Table of densities for crystals that contain carbon

This table contains calculated values of densities for 9 crystals that contain carbon. The calculations used PET-OMat-S and were carried out in UPET. Unlike the other quantities, the mean atomic mass requires no calculation of the crystal. It is fixed by the formula.

\begin{tabular}{lrrr}
\hline
crystal & structure & mean atomic mass (u) & density (g/cm³) \\
\hline
HfTa4NbC6 & P3m1 & 88.9 & 12.899 \\
Hf2Ta2NbCN4 & Cm & 88.0 & 12.836 \\
MgNbOs2C4 & P4mm & 68.2 & 9.408 \\
Cd2Co3Ni3C2 & P4mm & 60.2 & 8.798 \\
ZrNbCN & P4/mmm & 52.5 & 7.376 \\
Si8SnC & R3m & 35.5 & 3.009 \\
MgSc2C2 & P-3m1 & 27.6 & 3.395 \\
Si11C & Cm & 26.7 & 2.409 \\
Si3GeC4 & Cm & 25.6 & 3.724 \\
\hline
\end{tabular}

In general, where the density is higher, the mean atomic mass is higher too. The tendency does not hold for Si3GeC4 compared with Si8SnC. Although the density of Si3GeC4 is higher (3.724 g/cm³ against 3.009 g/cm³), its mean atomic mass, 25.6 u, is lower than the 35.5 u of Si8SnC.

Si8SnC is less dense than Si3GeC4 although its atoms are heavier. The reason is the larger volume per atom of Si8SnC: 19.613 Å³ against 11.424 Å³. Since density is mean atomic mass divided by volume per atom, the larger volume more than offsets the higher mass. Density ranges from 2.409 g/cm³ for Si11C to 12.899 g/cm³ for HfTa4NbC6. Averaged over the 4 crystals that contain niobium, the density is 10.630 g/cm³. Averaged over the rest, it is 4.267 g/cm³. Synthesizability is outside the scope of these calculations, and some of the crystals exist only on paper.